Calculated values of bulk modulus, transverse speed of sound and density are given below for 12 crystals of space group Ama2. All calculations were performed with PET-OMat-S in UPET.

<table>
<tr><th>crystal</th><th>bulk modulus (GPa)</th><th>transverse speed of sound (km/s)</th><th>density (g/cm³)</th></tr>
<tr><td>ScAl2InN4</td><td>152.5</td><td>4.139</td><td>4.354</td></tr>
<tr><td>CuAgHgGeS4</td><td>53.1</td><td>1.669</td><td>5.300</td></tr>
<tr><td>BeCu2SnSe4</td><td>54.7</td><td>1.888</td><td>5.333</td></tr>
<tr><td>In2CuAgSe4</td><td>46.7</td><td>1.679</td><td>5.461</td></tr>
<tr><td>Ag2HgGeTe3Se</td><td>38.2</td><td>1.440</td><td>6.199</td></tr>
<tr><td>CuAgHgGeTe4</td><td>39.7</td><td>1.288</td><td>6.277</td></tr>
<tr><td>NbV2Zn</td><td>145.8</td><td>2.232</td><td>7.217</td></tr>
<tr><td>NbV2Ga</td><td>152.1</td><td>2.118</td><td>7.285</td></tr>
<tr><td>MgGePb2N4</td><td>96.7</td><td>1.971</td><td>7.436</td></tr>
<tr><td>LaZnCo2Ni2</td><td>116.8</td><td>2.381</td><td>8.139</td></tr>
<tr><td>Mn2FeGe</td><td>127.1</td><td>2.940</td><td>8.182</td></tr>
<tr><td>Hf3TaSiGe</td><td>148.0</td><td>2.829</td><td>12.316</td></tr>
</table>

Crystals with a higher transverse speed of sound mostly have a higher bulk modulus as well. One exception is given by Mn2FeGe and NbV2Ga, with values of transverse speed of sound of 2.940 km/s and 2.118 km/s and values of bulk modulus of 127.1 GPa and 152.1 GPa. Here the crystal with the higher transverse speed of sound, Mn2FeGe, has the lower bulk modulus. The highest transverse speed of sound in the table is found for ScAl2InN4 (4.139 km/s), the lowest for CuAgHgGeTe4 (1.288 km/s). A mean transverse speed of sound of 1.519 km/s is found for the 4 crystals that contain silver. For the others, the mean is 2.562 km/s.